A table of crystals that contain gallium with their band gap and volume per atom

We consider 16 crystals that contain gallium. Their band gap and volume per atom, given in the table, are results of LDA calculations carried out in Quantum ESPRESSO 7.5. It should be kept in mind that the mean atomic mass follows from the formula alone and is not a computed result.

| crystal | band gap (eV) | volume per atom (Å³) | mean atomic mass (u) |
|---|---|---|---|
| GaAgO2 (R-3m) | 0.84 | 11.447 | 52.40 |
| CsGaCuAs2 (P-4m2) | 0.00 | 26.001 | 83.20 |
| AlGaInSb3 (P3m1) | 0.00 | 29.814 | 96.13 |
| ScGa3N4 (P-43m) | 2.55 | 11.764 | 38.77 |
| ScGa2InN4 (P-42m) | 1.90 | 12.649 | 44.41 |
| GaAl3N4 (Pm) | 3.72 | 10.466 | 25.84 |
| NaGaTe2 (I4/mcm) | 0.00 | 26.528 | 86.98 |
| AlGa2InAs4 (I-42m) | 0.50 | 23.335 | 72.62 |
| GaB2P3 (P3m1) | 0.00 | 13.844 | 30.71 |
| RbGaF4 (I-4m2) | 5.40 | 15.787 | 38.53 |
| La2AlGaO6 (R-3) | 4.26 | 10.960 | 47.05 |
| KGaCuAs2 (P-4m2) | 0.00 | 23.890 | 64.44 |
| GaPO4 (I-4) | 4.84 | 14.234 | 27.45 |
| Ga3InAs2P2 (Amm2) | 0.51 | 22.062 | 66.97 |
| Ga3BSbP3 (Pmm2) | 0.00 | 18.983 | 54.33 |
| Ga3As2N (P3m1) | 0.00 | 18.211 | 62.17 |

Grouping the table, we obtain a mean band gap of 3.31 eV for the 3 crystals that contain oxygen and of 1.12 eV for all others. On the whole, crystals with a larger volume per atom have a smaller band gap. The tendency does not hold in every case. Compare RbGaF4 and GaAgO2: the former has the larger volume per atom (15.787 Å³ against 11.447 Å³), but its band gap is larger (5.40 eV against 0.84 eV).

The volumes from LDA are usually a little smaller than the measured values, and the densities correspondingly a little too high.